# Computed minimum direct gaps for crystals of three elements

The entries in the table are the minimum direct gaps of 20 crystals of three elements, computed with LDA+U in Quantum ESPRESSO. The geometries entering these calculations come from an earlier relaxation with PBEsol. The mean atomic mass in the table is not a result of the calculations but follows directly from the chemical formula.

```
crystal,minimum direct gap (eV),mean atomic mass (u)
Na2WO4 (spinel),4.862,41.97
Li2WO4 (spinel),4.630,37.39
YTaO4 (I4_1/a),4.576,55.64
TiSi2O6 (C2),4.498,22.23
TiGe2O6 (C2),4.143,32.12
YNbO4 (I4_1/a),4.005,40.97
Zr3HfO8 (C222),3.996,48.35
YAsO4 (I4_1/a),3.823,37.97
YCuO2 (R-3m),3.363,46.11
YVO4 (I4_1/a),2.792,33.97
HfTi3O8 (C222),2.608,37.51
PbTiO3 (R3m),2.479,60.61
BaTiO3 (cubic perovskite),2.304,46.64
Ti2N2O (Cmc2_1),2.233,27.95
MgZnO2 (P3m1),2.045,30.42
Cu2WO4 (spinel),1.786,53.56
CrFeO3 (R32),1.579,31.17
Ag2WO4 (spinel),1.416,66.23
MgZnTe2 (P3m1),1.218,86.22
VInO4 (Cmmm),0.865,38.29
```

The largest minimum direct gap in the table belongs to Na2WO4 (4.862 eV), the smallest to VInO4 (0.865 eV). For these crystals, the minimum direct gap and the mean atomic mass appear to be unrelated.